# Fermi velocity and density of states near the Fermi level of crystals of three elements

The table lists the Fermi velocity and density of states near the Fermi level of 9 crystals of three elements, all calculated with LDA+SOC in GPAW 26.7.0. Before these calculations, all structures were relaxed with PBE.

| crystal | structure | mean Fermi velocity (×10⁵ m/s) | DOS within 0.2 eV of the Fermi level (states/eV per atom) |
|---|---|---|---|
| AlAuTe2 | R-3m | 6.68 | 0.468 |
| LiGa2Au | Heusler | 10.00 | 0.285 |
| GaAlSb2 | C2/m | 9.45 | 0.341 |
| Zr2CuOs | P4/mmm | 3.17 | 0.819 |
| GaInSb2 | C2/m | 9.23 | 0.423 |
| TiVGe2 | Pmm2 | 3.81 | 0.685 |
| AlAgTe2 | R-3m | 4.66 | 0.403 |
| TiNbGe2 | Pmm2 | 4.97 | 0.543 |
| Ga2AuPd | Heusler | 8.86 | 0.301 |

The Fermi velocity and the density of states near the Fermi level broadly run against each other: crystals whose Fermi velocity is higher mostly have a lower density of states near the Fermi level. AlAuTe2 and AlAgTe2 do not fit the pattern. With 6.68 ×10⁵ m/s, AlAuTe2 has a higher Fermi velocity than AlAgTe2 with 4.66 ×10⁵ m/s, yet the density of states near the Fermi level of AlAuTe2 (0.468 states/eV per atom) is higher than that of AlAgTe2 (0.403 states/eV per atom). Of the crystals in the table, Zr2CuOs has the highest density of states near the Fermi level, at 0.819 states/eV per atom, and LiGa2Au the lowest, at 0.285 states/eV per atom.